Films that contain tin: mean nearest-neighbour distance, work function and surface energy

We calculated mean nearest-neighbour distance, work function and surface energy for 10 films that contain tin. All values come from PBEsol calculations carried out in the unnamed plane-wave code.

```
crystal,crystal structure,film,mean nearest-neighbour distance (Å),work function (eV),surface energy (J/m²)
BeSnSb2(110),I-42d,6.4 Å,2.50,4.73,0.7
GeSnSb2Te5(010),Cm,9.2 Å,2.86,4.62,0.3
NiAg2Sn(100),Pmn2_1,9.1 Å,2.69,4.60,1.0
AuSnAs(100),C2,6.7 Å,2.53,4.49,0.4
CoSn2(101),I4/mcm,4.1 Å,2.60,4.48,1.0
CuSn(10-10),NiAs type,10.7 Å,2.56,4.39,1.0
NiIrSn4(101),P4/mmm,7.2 Å,2.67,4.25,0.8
ThPdSn(110),half-Heusler,11.9 Å,2.81,3.52,1.5
Mg2PtSn(0001),P6_3/mmc,12.6 Å,2.71,2.71,1.0
La2Ni2Sn(100),P4/mbm,7.5 Å,2.61,2.62,1.2
```

- As a rule, though not without exceptions, the surface energy is lower for crystals whose work function is larger.
- The comparison of NiAg2Sn(100) with NiIrSn4(101) runs against the tendency: the work function of NiAg2Sn(100) is larger (4.60 eV against 4.25 eV), whereas its surface energy is higher (1.0 J/m² against 0.8 J/m²).
- GeSnSb2Te5(010) and NiAg2Sn(100) have nearly the same work function (4.62 eV and 4.60 eV), yet their surface energies differ clearly: 0.3 J/m² and 1.0 J/m².